## Calculated mean nearest-neighbour distance and formation energy for crystals that contain zinc

The table below lists mean nearest-neighbour distance and formation energy for 12 crystals that contain zinc, calculated with PET-MAD-S 1.6 in UPET. Unlike the other columns, the mean atomic mass is taken from the formula rather than calculated.

| crystal | structure | mean nearest-neighbour distance (Å) | mean atomic mass (u) | formation energy (eV/atom) |
|---|---|---|---|---|
| Zn3Hg3Te5Se | P31m | 2.650 | 126 | -0.393 |
| ZnSnTe2 | P-4m2 | 2.786 | 110 | -0.213 |
| Zn4Bi2S | P4/mmm | 2.749 | 102 | 0.177 |
| HfZnCdPd | Pmmm | 2.819 | 116 | -0.280 |
| ZnPb2Te3 | I-4m2 | 2.914 | 144 | -0.325 |
| ZnTe | P6_422 | 2.693 | 96 | -0.431 |
| Zn5Hg3SeS7 | P3m1 | 2.384 | 77 | -0.679 |
| ZnHg3Se2S2 | P3m1 | 2.526 | 111 | -0.373 |
| ZnHg3Te3Se | R3m | 2.699 | 141 | -0.318 |
| LiZn | R-3m | 2.705 | 36 | -0.124 |
| HfZn3AlGa2 | C2/m | 2.760 | 77 | -0.166 |
| Ba2ZnN2 | I4/mmm | 2.129 | 74 | -0.657 |

The mean nearest-neighbour distance is largest for ZnPb2Te3, with 2.914 Å, and smallest for Ba2ZnN2, with 2.129 Å. Crystals with a higher formation energy tend to have a larger mean nearest-neighbour distance as well, though not in every case. Compare LiZn and ZnPb2Te3: formation energy -0.124 eV/atom and -0.325 eV/atom, mean nearest-neighbour distance 2.705 Å and 2.914 Å. Here the crystal with the higher formation energy has the smaller mean nearest-neighbour distance, against the trend. The same kind of departure appears for Zn4Bi2S and HfZnCdPd. Here Zn4Bi2S reaches a higher formation energy, 0.177 eV/atom as opposed to -0.280 eV/atom, and still its mean nearest-neighbour distance is smaller, at 2.749 Å compared with 2.819 Å for HfZnCdPd.